### Longitudinal speed of sound and elastic constant C11 in crystals of four elements

Values of longitudinal speed of sound and elastic constant C11 are given for 8 crystals of four elements. All were obtained from SevenNet-0 calculations performed with SevenNet 0.13.0. It cannot be inferred from these calculations that all of the crystals are obtainable in practice, and some have so far been proposed only theoretically.

| crystal | structure | longitudinal speed of sound (km/s) | C11 (GPa) |
|---|---|---|---|
| Mg2HfGeO6 | R3 | 6.357 | 280.89 |
| Al5GaAs2N4 | P31m | 6.050 | 146.58 |
| ZrHfTiN3 | P3m1 | 6.813 | 410.90 |
| Cd2GeSnO6 | R3 | 5.322 | 245.72 |
| Hf2TiC2O | I4/mmm | 6.112 | 378.23 |
| Cd2Fe6CN | P4/mmm | 5.654 | 314.50 |
| AlGaCdSe4 | I-4 | 3.247 | 39.75 |
| Li3LaSbP | P3m1 | 4.388 | 91.17 |

The table shows a tendency for the elastic constant C11 to rise with the longitudinal speed of sound. Mg2HfGeO6 and Hf2TiC2O are one exception. Mg2HfGeO6 has the higher longitudinal speed of sound of the two, 6.357 km/s compared with 6.112 km/s, while its elastic constant C11, 280.89 GPa, is lower than that of Hf2TiC2O, 378.23 GPa. For the 3 crystals that contain hafnium, the elastic constant C11 averages 356.67 GPa. The remaining crystals average 167.54 GPa. Al5GaAs2N4 and Hf2TiC2O have nearly the same longitudinal speed of sound (6.050 km/s and 6.112 km/s) but clearly different values of elastic constant C11 (146.58 GPa and 378.23 GPa).